Below are 20 films that contain platinum with their work function, mean nearest-neighbour distance and surface energy. All values are calculated: PBEsol, run in VASP.

```
crystal	crystal structure	film	work function (eV)	mean nearest-neighbour distance (Å)	surface energy (J/m²)
NiPtRu2(11-20)	P3m1	6.7 Å	4.816	2.486	2.98
Al2CuPt(001)	P2_1	14.5 Å	4.567	2.513	1.38
NiPtSi2(100)	Pmn2_1	5.3 Å	4.764	2.289	1.85
TiPt(100)	Pmma	6.9 Å	4.190	2.659	2.12
Ag3Pt(111)	Cu3Au type	4.6 Å	5.057	2.757	1.24
PtIrSi2(100)	Pmn2_1	5.3 Å	4.931	2.351	2.13
Ga2NiPt(110)	P4/mmm	8.5 Å	4.832	2.498	0.95
AlPt(001)	P2_13	7.3 Å	4.606	2.523	1.63
PtGe(001)	Pnma	12.2 Å	4.652	2.482	1.37
Pd2Pt3(001)	C2/m	13.1 Å	4.925	2.695	2.03
Pt2Ge(10-10)	P-62m	5.9 Å	5.134	2.514	1.64
CoPtSiGe(100)	P2_1	9.5 Å	4.714	2.355	0.92
Fe2Ni3Pt(110)	P4/mmm	5.4 Å	4.975	2.436	2.47
AuPt(11-20)	WC type	7.0 Å	5.183	2.654	1.67
PdPtGe2(100)	Pmn2_1	3.6 Å	4.926	2.515	1.03
LiMg2Pt(110)	Heusler	4.5 Å	3.583	2.651	1.03
HfPtSi2(010)	Pmn2_1	17.1 Å	3.800	2.524	2.02
Ti2AlPt2As(100)	Pmn2_1	7.7 Å	4.362	2.489	1.98
Co2PtSi6(001)	Immm	11.4 Å	4.965	2.295	2.00
Co2NiPt3(100)	C2/m	6.5 Å	5.460	2.561	2.10
```

Sorting by surface energy gives no clear order in the mean nearest-neighbour distance. Of all entries, Ag3Pt(111) has the largest mean nearest-neighbour distance (2.757 Å) and NiPtSi2(100) the smallest (2.289 Å).